**Comparing minimum direct gaps across crystals that contain silver**

We use FLEUR with PBEsol to calculate the minimum direct gaps of 15 crystals that contain silver. The table shows the results. We first relax all structures with r2SCAN and then carry out the calculations on them. We obtain the mean atomic mass from the formula, not from the calculations.

```
crystal      structure  mean atomic mass (u)  minimum direct gap (eV)
InAgTeS     I2_12_12_1                  95.6                     0.19
TlAgTe            Pnma                 146.6                     0.60
InAgS2           I-42d                  71.7                     0.30
Zn2AlAgTe4       I-42m                  97.0                     0.98
Rb2AgBiCl6       Fm-3m                  70.0                     2.69
AlAgO2            R-3m                  41.7                     2.83
ScAgO2            R-3m                  46.2                     2.75
GaAgO2            R-3m                  52.4                     1.79
RbAgCl2          P-3m1                  66.1                     2.48
AlAgS2            R-3m                  49.7                     2.07
AgBiS2            R-3m                  95.2                     1.17
Rb2AgSbCl6       Fm-3m                  61.3                     2.27
Ag3SBr            Fmm2                  87.1                     1.01
AgI          rock salt                 117.4                     2.20
TlAgTe          P4/nmm                 146.6                     0.84
```

The mean atomic mass and the minimum direct gap mostly move in opposite directions: a higher mean atomic mass usually comes with a smaller minimum direct gap. The trend breaks for AgI and InAgS2. Although the mean atomic mass of AgI is higher (117.4 u, compared with 71.7 u for InAgS2), the minimum direct gap of AgI is larger (2.20 eV, compared with 0.30 eV). We find a further exception in Rb2AgBiCl6 and AlAgS2. Although Rb2AgBiCl6 has the higher mean atomic mass (70.0 u for Rb2AgBiCl6, 49.7 u for AlAgS2), its minimum direct gap of 2.69 eV is larger than the 2.07 eV of AlAgS2. Taking the 4 crystals that contain tellurium as one group, we obtain a mean minimum direct gap of 0.65 eV. The other crystals give 1.96 eV. At 2.83 eV, the minimum direct gap of AlAgO2 is the largest minimum direct gap in the table. The smallest minimum direct gap belongs to InAgTeS, with 0.19 eV.